Data: work function and mean nearest-neighbour distance of films that contain titanium

11 films that contain titanium, work function and mean nearest-neighbour distance. All values calculated with PBE in VASP.

```
crystal          crystal structure                     film  work function (eV)  mean nearest-neighbour distance (Å)
ZrTi2N3(001)                  Immm                    4.6 Å               3.491                                 2.13
Zr3TiN2(010)                  Amm2                    7.7 Å               3.349                                 2.17
Ti2Ni2SiGe(100)             Pmn2_1                    5.6 Å               4.500                                 2.40
ZrTiSi2(100)                Pmn2_1                    7.5 Å               3.715                                 2.51
TiSi2(001)                    Fddd                    6.4 Å               3.780                                 2.54
TiSiGe(110)                   F222                    8.5 Å               3.995                                 2.55
TiTaCoRu(110)                    –   9 Å, Co at the surface               4.182                                 2.56
TiPt(100)                     Pmma                    9.3 Å               4.314                                 2.68
Ti4Ta(10-10)                     –  13 Å, Ta at the surface               4.641                                 2.81
Ti2Cd(110)                  I4/mmm                    6.1 Å               3.749                                 2.81
TiNb(0001)                       –   9 Å, Nb at the surface               4.806                                 2.91
```

Crystals with a larger work function mostly have a larger mean nearest-neighbour distance as well. The tendency does not hold for Ti2Ni2SiGe(100) and Ti2Cd(110). Although the work function of Ti2Ni2SiGe(100) (4.500 eV) is larger than that of Ti2Cd(110) (3.749 eV), its mean nearest-neighbour distance (2.40 Å) is smaller than that of Ti2Cd(110) (2.81 Å).